# Crystals that contain niobium: density and maximum zone-centre phonon frequency without LO shift

Calculated values of the density and maximum zone-centre phonon frequency without LO shift for 10 crystals that contain niobium are collected in the table. The calculations used MACE-MPA-0+D3(BJ) in MACE 0.3.16. The mean atomic mass follows from the chemical formula alone and did not need any calculation.

\begin{tabular}{lrrr}
\hline
crystal & mean atomic mass (u) & density (g/cm³) & max. phonon at Γ, no LO shift (cm⁻¹) \\
\hline
NbAlSi2O8 (I-4m2) & 25.3 & 4.24 & 1033 \\
Na2NbPO6 (R32) & 26.6 & 3.12 & 1179 \\
Ca2ScNbO6 (P4/mmm) & 31.4 & 3.99 & 821 \\
LiNbAlSbO6 (Pm) & 34.5 & 4.58 & 814 \\
KBaTiNbO6 (F-43m) & 41.3 & 5.29 & 816 \\
NbCu3O4 (P-43m) & 43.4 & 4.19 & 690 \\
NaLiTaNbS6 (R3) & 49.6 & 4.15 & 448 \\
Rb2TaNbO6 (Pm) & 54.1 & 6.56 & 824 \\
ScNbPb2O6 (Pmm2) & 64.8 & 7.65 & 709 \\
NbIBrO (C2) & 78.9 & 5.01 & 477 \\
\hline
\end{tabular}

On the whole, the mean atomic mass is lower where the maximum zone-centre phonon frequency without LO shift is higher. Against this tendency, Rb2TaNbO6 has a higher maximum zone-centre phonon frequency without LO shift than LiNbAlSbO6 (824 cm⁻¹ against 814 cm⁻¹) and still a higher mean atomic mass (54.1 u against 34.5 u). Take Ca2ScNbO6 (maximum zone-centre phonon frequency without LO shift 821 cm⁻¹, mean atomic mass 31.4 u) and Rb2TaNbO6 (maximum zone-centre phonon frequency without LO shift 824 cm⁻¹, mean atomic mass 54.1 u): nearly the same maximum zone-centre phonon frequency without LO shift, but clearly different mean atomic mass.